**Point defects in crystals that contain germanium: gap between filled and empty levels and maximum atomic spin moment**

Listed below are 13 point defects in crystals that contain germanium together with their gap between filled and empty levels and maximum atomic spin moment, each obtained from an r2SCAN calculation in VASP. Structural relaxation was carried out separately, with LDA, before the present calculations were run.

| crystal | crystal structure | defect | gap between filled and empty levels (eV) | max. spin moment of an atom (μB) |
|---|---|---|---|---|
| LuScTiGeO6 | R3 | Hf-doped, cell of 40 atoms | 0.000 | 0.232 |
| ZrGeO4 | I-4m2 | Nb-doped, cell of 30 atoms | 0.000 | 0.714 |
| GeC7 | P-43m | Ca-doped, cell of 64 atoms | 0.000 | 0.571 |
| SiGeO4 | Pc | Ga-doped, cell of 24 atoms | 0.000 | 0.200 |
| SiGeSn2O8 | Cmm2 | Sn vacancy (site 1 of 2), cell of 23 atoms | 0.000 | 0.501 |
| SiGeSnN4 | P2_1/m | Ge vacancy, cell of 27 atoms | 0.000 | 0.701 |
| Ge3N4 | Fd-3m | V-doped, cell of 28 atoms | 0.104 | 0.982 |
| Mg2TiGeO6 | R3 | Bi-doped, cell of 40 atoms | 0.557 | 0.179 |
| Si2GeN4 | P2_1/m | S-doped, cell of 28 atoms | 0.801 | 0.324 |
| Si5GeN8 | I-4 | Si vacancy (site 2 of 2), cell of 55 atoms | 1.015 | 0.452 |
| GeO2 | P3_221 | Ge vacancy, cell of 26 atoms | 1.117 | 0.887 |
| Si3Ge3N8 | P-6 | N interstitial, cell of 29 atoms | 1.396 | 0.364 |
| SiGeN2O | Cc | N interstitial, cell of 31 atoms | 2.149 | 0.462 |

No clear relationship between the maximum atomic spin moment and the gap between filled and empty levels emerges from this table. Averaged over the 6 crystals that contain nitrogen, the gap between filled and empty levels is 0.911 eV. For the remaining crystals the average is 0.239 eV.